**Mean nearest-neighbour distance and formation energy for a set of crystals of space group P3m1 that contain phosphorus**

The values in the table below are the mean nearest-neighbour distance and formation energy of 6 crystals of space group P3m1 that contain phosphorus, calculated with PBEsol using VASP.

| crystal | mean nearest-neighbour distance (Å) | formation energy (eV/atom) |
|---|---|---|
| Al3Ga3PN5 | 1.95 | −0.786 |
| Al3In3P4N2 | 2.24 | −0.256 |
| Ga6As3P2N | 2.29 | −0.227 |
| Ga3In3Sb2P4 | 2.51 | −0.142 |
| GaIn2BiP2 | 2.51 | −0.104 |
| Al2In4Sb5P | 2.69 | −0.059 |

The formation energy ranges from −0.786 eV/atom for Al3Ga3PN5 up to −0.059 eV/atom for Al2In4Sb5P. The mean nearest-neighbour distance and the formation energy broadly go together here, so that a larger mean nearest-neighbour distance usually comes with a higher formation energy. The mean formation energy is −0.423 eV/atom for the 3 crystals that contain nitrogen and −0.102 eV/atom for all the others.